Maximum atomic spin moment and maximum gap near the Fermi level of point defects in crystals that contain germanium from calculation

Listed below are 14 point defects in crystals that contain germanium with their maximum atomic spin moment and maximum gap near the Fermi level, all calculated with LDA in CP2K. Structures used here were relaxed beforehand with r2SCAN.

```
crystal   crystal structure                                      defect  max. spin moment of an atom (μB)  max. gap near the Fermi level (eV)
GeSnSeS3                 P1                  Cl-doped, cell of 36 atoms                              0.38                                0.71
GeO2                 P3_121                  Ni-doped, cell of 27 atoms                              1.91                                1.35
GeSnO4                 P2/c                Ge vacancy, cell of 23 atoms                              0.78                                1.20
Al4GeO8                C2/m           Al interstitial, cell of 27 atoms                              0.54                                2.32
Si4Ge                 I-4m2  Si vacancy (site 2 of 5), cell of 49 atoms                              0.01                                0.35
Si5GeN8                  Pm   N vacancy (site 2 of 8), cell of 27 atoms                              0.51                                1.72
SiGe5N8                 I-4                  Ga-doped, cell of 28 atoms                              0.14                                2.18
Ge3N4                  P31c                   S-doped, cell of 28 atoms                              0.47                                1.41
Si3Ge3N8               Imm2                   B-doped, cell of 28 atoms                              0.28                                1.41
CaGe2O5                 P-1                   B-doped, cell of 32 atoms                              0.51                                2.15
ZnGeO3                  R3c                  Cu-doped, cell of 40 atoms                              0.61                                0.83
ZrGeO4               P4/nbm                  Bi-doped, cell of 24 atoms                              0.27                                2.11
GeS2                   Fdd2                  Bi-doped, cell of 36 atoms                              0.31                                1.41
Ge2SiN4               I-42d                  Ga-doped, cell of 28 atoms                              0.12                                2.53
```

Here, maximum atomic spin moment and maximum gap near the Fermi level show no consistent connection.